The table lists the change in volume per atom, distance to the site's neighbours and substitution energy of 12 lutetium-doped crystals, calculated with PET-OMAD-S in UPET 0.3.1.

```
crystal     crystal structure                      defect  change in volume (%)  mean distance to neighbours (Å)  substitution energy (eV)
CdS                  wurtzite  Lu-doped, cell of 36 atoms                   0.8                            2.549                    -2.064
Cu2ZnSnSe4                I-4  Lu-doped, cell of 32 atoms                   0.3                            2.641                    -2.029
MoN                  P6_3/mmc  Lu-doped, cell of 32 atoms                   1.5                            2.269                    -1.809
CdSe                 wurtzite  Lu-doped, cell of 36 atoms                   1.0                            2.684                    -1.634
La3Si2                 P4/mbm  Lu-doped, cell of 30 atoms                  -1.1                            3.049                    -0.116
ScIr2             cubic Laves  Lu-doped, cell of 24 atoms                   0.6                            3.100                     0.202
HfN                 rock salt  Lu-doped, cell of 54 atoms                   0.3                            2.294                     0.290
CaGaAgSb2                P3m1  Lu-doped, cell of 30 atoms                  -1.0                            3.412                     0.356
YAlRu3Si                P-6m2  Lu-doped, cell of 36 atoms                  -0.2                            3.285                     0.395
YB4                    P4/mbm  Lu-doped, cell of 40 atoms                  -0.5                            2.791                     1.028
HfTaNbC3                 P3m1  Lu-doped, cell of 24 atoms                   0.8                            2.319                     1.138
BaTaO3       cubic perovskite  Lu-doped, cell of 40 atoms                  -0.1                            2.802                     2.797
```

A larger distance to the site's neighbours tends to come with a smaller change in volume per atom. Compare Lu-doped CdSe and Lu-doped HfN. With 2.684 Å, the distance to the site's neighbours of Lu-doped CdSe is larger than the 2.294 Å of Lu-doped HfN, yet its change in volume per atom, 1.0 %, is larger than 0.3 %. Only neutral defects are considered, and the reference for exchanged atoms is the pure elements.